This table holds calculated mean nearest-neighbour distance and density for 15 crystals of space group Cm. The method was PET-MAD-S 1.6+D3(BJ), run in UPET 0.3.1. Mean atomic mass comes from the chemical formula alone. No calculation was needed for it.

| crystal | mean nearest-neighbour distance (Å) | density (g/cm³) | mean atomic mass (u) |
|---|---|---|---|
| IClF6 | 1.85 | 3.7 | 34.5 |
| Al2GaAs2P | 2.39 | 3.9 | 50.8 |
| GeSiC2 | 1.90 | 4.7 | 31.2 |
| Si3GeSnC3 | 1.99 | 4.7 | 39.0 |
| BaSrHN | 2.62 | 4.8 | 60.0 |
| Sn2SeS3 | 2.59 | 4.8 | 68.8 |
| Al2InBN4 | 1.77 | 4.8 | 29.5 |
| Ga3InAs2P2 | 2.39 | 4.9 | 67.0 |
| AlGa2Sb3 | 2.65 | 5.1 | 88.6 |
| In8TeSe6S | 2.64 | 5.4 | 97.0 |
| Cd3Te2S | 2.65 | 5.6 | 104.1 |
| YScGaN3 | 2.15 | 5.7 | 40.9 |
| WMo3Se3S5 | 2.43 | 6.4 | 72.4 |
| Bi3SbTe3S3 | 2.81 | 6.8 | 122.8 |
| Bi3SbTe3Se3 | 2.91 | 7.2 | 136.8 |

The highest density belongs to Bi3SbTe3Se3, with 7.2 g/cm³. The lowest density belongs to IClF6, with 3.7 g/cm³. On the whole, a crystal with a higher mean atomic mass also has a higher density. This is a tendency, not a law. Al2GaAs2P is an exception. Its mean atomic mass is higher than that of Al2InBN4 (50.8 u against 29.5 u). Yet its density is lower: 3.9 g/cm³ against 4.8 g/cm³. Why is Al2GaAs2P less dense than Al2InBN4, despite heavier atoms? Each atom takes up 21.73 Å³, against 10.12 Å³. The extra room outweighs the extra mass. Density is mass per atom divided by volume per atom. The mean density is 6.4 g/cm³ for the 3 crystals that contain antimony, and 5.0 g/cm³ for the rest.